## Sheets that contain selenium, energy above the bulk, layer spacing and effective electron mass

This entry lists 7 sheets that contain selenium together with their energy above the bulk, layer spacing and effective electron mass, which I obtained from PBE+D3(BJ) calculations in GPAW.

| crystal | form | energy above the bulk (J/m²) | layer spacing (Å) | electron mass (mₑ) |
|---|---|---|---|---|
| Sn2SeS3 | 2 layers | 0.3 | 5.890 | 0.36 |
| ZrHfSe2S2 | 2 layers | 0.4 | 5.932 | 0.38 |
| Sn3Se4S2 | 2 layers | 0.4 | 5.983 | 0.33 |
| W3MoSe2S6 | 2 layers | 0.6 | 6.181 | 0.55 |
| Ga2SeS | 3 layers | 0.3 | 7.822 | 0.18 |
| GaSe | 3 layers | 0.3 | 7.941 | 0.13 |
| Bi2Se3 | 3 layers | 0.4 | 9.511 | 0.10 |

The effective electron mass ranges from 0.10 mₑ for Bi2Se3 to 0.55 mₑ for W3MoSe2S6. There is a tendency for the layer spacing to be smaller in crystals whose effective electron mass is larger, but it does not hold for every pair. An exception I find is W3MoSe2S6, whose effective electron mass (0.55 mₑ) is larger than that of Sn2SeS3 (0.36 mₑ) while its layer spacing (6.181 Å) is larger than that of Sn2SeS3 (5.890 Å).